# Densities of states near the Fermi level across crystals of space group P4/mmm that contain cobalt

Values for densities of states near the Fermi level of 9 crystals of space group P4/mmm that contain cobalt come from HSE06 calculations run in the unnamed code. Geometries come from an earlier relaxation with PBEsol. The mean atomic mass column is taken from the formula, not calculated.

```
crystal   mean atomic mass (u)  DOS within 0.2 eV of the Fermi level (states/eV per atom)
Mn4Co3Pd                 62.87                                                      0.547
Mn4Co3Pt                 73.95                                                      0.536
Mn4Co3Ni                 56.91                                                      0.502
Sc2CoSn                  66.89                                                      0.342
Sc2InCo                  65.92                                                      0.328
Sc2GaCo                  54.64                                                      0.327
Al4GaCo5                 47.23                                                      0.230
Al2GaCo3                 50.08                                                      0.225
Al5Co4Pt                 56.57                                                      0.131
```

- The density of states near the Fermi level ranges from 0.131 states/eV per atom for Al5Co4Pt to 0.547 states/eV per atom for Mn4Co3Pd.
- Where the density of states near the Fermi level is higher, the mean atomic mass is mostly higher as well.
- An exception: Mn4Co3Pd has a higher density of states near the Fermi level than Sc2CoSn (0.547 states/eV per atom, 0.342 states/eV per atom), and still its mean atomic mass is lower (62.87 u, 66.89 u).
- The density of states near the Fermi level shows no steady trend down the group: Mn4Co3Ni 0.502 states/eV per atom, Mn4Co3Pd 0.547 states/eV per atom, Mn4Co3Pt 0.536 states/eV per atom.